The table below gives the effective hole mass, effective electron mass and band gap of 13 crystals that contain phosphorus, all calculated with PBEsol in VASP.

```json
[
  {"crystal": "SrPH", "structure": "R3m", "hole mass (mₑ)": 0.298, "electron mass (mₑ)": 0.370, "band gap (eV)": 0.6},
  {"crystal": "AlGaIn2AsP3", "structure": "Amm2", "hole mass (mₑ)": 0.168, "electron mass (mₑ)": 0.091, "band gap (eV)": 0.7},
  {"crystal": "Al2Ga3P5", "structure": "R3m", "hole mass (mₑ)": 0.260, "electron mass (mₑ)": 0.362, "band gap (eV)": 1.4},
  {"crystal": "LiZnPTe4", "structure": "I-4", "hole mass (mₑ)": 0.476, "electron mass (mₑ)": 0.671, "band gap (eV)": 0.4},
  {"crystal": "Al5BP6", "structure": "P3m1", "hole mass (mₑ)": 0.401, "electron mass (mₑ)": 0.216, "band gap (eV)": 0.8},
  {"crystal": "Al5In3Sb2As2P4", "structure": "Cm", "hole mass (mₑ)": 0.204, "electron mass (mₑ)": 0.118, "band gap (eV)": 0.5},
  {"crystal": "Al2Ga3InAs5P", "structure": "Cm", "hole mass (mₑ)": 0.121, "electron mass (mₑ)": 0.050, "band gap (eV)": 0.6},
  {"crystal": "K2Be2AsP", "structure": "P-6m2", "hole mass (mₑ)": 0.355, "electron mass (mₑ)": 0.422, "band gap (eV)": 0.8},
  {"crystal": "GaPO4", "structure": "C222_1", "hole mass (mₑ)": 3.528, "electron mass (mₑ)": 0.536, "band gap (eV)": 4.6},
  {"crystal": "AlGaIn3P5", "structure": "R3m", "hole mass (mₑ)": 0.186, "electron mass (mₑ)": 0.102, "band gap (eV)": 0.8},
  {"crystal": "Al6GaBP8", "structure": "F-43m", "hole mass (mₑ)": 0.330, "electron mass (mₑ)": 0.577, "band gap (eV)": 1.0},
  {"crystal": "Al5B2P7", "structure": "R3m", "hole mass (mₑ)": 0.345, "electron mass (mₑ)": 0.346, "band gap (eV)": 0.9},
  {"crystal": "Al3Ga3Sb5P", "structure": "Cm", "hole mass (mₑ)": 0.112, "electron mass (mₑ)": 0.197, "band gap (eV)": 0.3}
]
```

The effective electron mass ranges from 0.050 mₑ for Al2Ga3InAs5P to 0.671 mₑ for LiZnPTe4. In most cases, the crystal with the larger effective hole mass also has the larger effective electron mass. Al5BP6 and SrPH go against this. The effective hole mass of Al5BP6 is larger (0.401 mₑ against 0.298 mₑ), but its effective electron mass is smaller (0.216 mₑ against 0.370 mₑ). The 4 crystals that contain indium have a mean effective electron mass of 0.090 mₑ. For the others the mean is 0.411 mₑ.